For 8 crystals that contain selenium, the band gap, formation energy and effective electron mass were calculated with PBE, using Quantum ESPRESSO, and are given below.

```
crystal,band gap (eV),formation energy (eV/atom),electron mass (mₑ)
Cd6TeSeS4 (C222),0.619,-0.589,0.1
Pb3TeSeS (P3m1),0.572,-0.500,0.1
Zn7SeS6 (R3m),1.453,-0.793,0.2
NaSbSeS (R3m),0.831,-0.640,0.2
Bi2Se3 (Pnma),0.941,-0.360,0.3
CsCrP2Se7 (C2),0.756,-0.426,0.4
GeSeS (Cc),1.781,-0.301,0.4
MgZnH4Se2O10 (P-1),3.101,-1.138,0.5
```

The effective electron mass tended to follow the band gap. Crystals whose band gap was larger generally showed a larger effective electron mass. The tendency did not hold for Zn7SeS6 and CsCrP2Se7. Zn7SeS6 had a band gap of 1.453 eV and an effective electron mass of 0.2 mₑ, while CsCrP2Se7 had 0.756 eV and 0.4 mₑ, so the larger band gap came with the smaller effective electron mass.